Calculated band gap and effective electron mass of crystals that contain barium

This section collects band gap and effective electron mass for 13 crystals that contain barium. The values are results of GLLB-SC calculations carried out with GPAW 26.7.0. Structural relaxation had been done separately, with PBEsol, prior to the calculations reported here. Unlike the other columns, the mean atomic mass is taken from the formula and not from the calculations.

```json
[
  {"crystal": "Ba2HfTiO6", "structure": "Amm2", "band gap (eV)": 5.001, "mean atomic mass (u)": 60, "electron mass (mₑ)": 2.66},
  {"crystal": "Ba2ZnWO6", "structure": "Fm-3m", "band gap (eV)": 5.054, "mean atomic mass (u)": 62, "electron mass (mₑ)": 2.09},
  {"crystal": "Ba2HF3", "structure": "R3m", "band gap (eV)": 8.349, "mean atomic mass (u)": 55, "electron mass (mₑ)": 1.42},
  {"crystal": "Ba2CaWO6", "structure": "Fm-3m", "band gap (eV)": 5.147, "mean atomic mass (u)": 59, "electron mass (mₑ)": 1.18},
  {"crystal": "BaSrTi2O6", "structure": "I4mm", "band gap (eV)": 3.880, "mean atomic mass (u)": 42, "electron mass (mₑ)": 0.78},
  {"crystal": "Ba2ZrTiO6", "structure": "Fm-3m", "band gap (eV)": 4.745, "mean atomic mass (u)": 51, "electron mass (mₑ)": 0.78},
  {"crystal": "BaTiO3", "structure": "cubic perovskite", "band gap (eV)": 3.773, "mean atomic mass (u)": 47, "electron mass (mₑ)": 0.75},
  {"crystal": "Ba2ZnN2", "structure": "I4/mmm", "band gap (eV)": 1.627, "mean atomic mass (u)": 74, "electron mass (mₑ)": 0.68},
  {"crystal": "BaClF", "structure": "P4/nmm", "band gap (eV)": 9.389, "mean atomic mass (u)": 64, "electron mass (mₑ)": 0.56},
  {"crystal": "Ba3Te2Se", "structure": "P-6m2", "band gap (eV)": 3.541, "mean atomic mass (u)": 124, "electron mass (mₑ)": 0.54},
  {"crystal": "BaSrAsI", "structure": "R3m", "band gap (eV)": 2.894, "mean atomic mass (u)": 107, "electron mass (mₑ)": 0.46},
  {"crystal": "BaLiGaP2", "structure": "I-4m2", "band gap (eV)": 1.369, "mean atomic mass (u)": 55, "electron mass (mₑ)": 0.37},
  {"crystal": "BaSnTe2", "structure": "R-3m", "band gap (eV)": 2.186, "mean atomic mass (u)": 128, "electron mass (mₑ)": 0.24}
]
```

The effective electron mass and the band gap tend to rise together: a larger effective electron mass usually comes with a larger band gap. An exception is found in Ba2HfTiO6 and BaClF. The effective electron mass is 2.66 mₑ for Ba2HfTiO6 and 0.56 mₑ for BaClF, so Ba2HfTiO6 has the larger effective electron mass, while its band gap, 5.001 eV, is smaller than that of BaClF, 9.389 eV. Of all entries, BaLiGaP2 shows the smallest band gap, 1.369 eV, and BaClF the largest, 9.389 eV.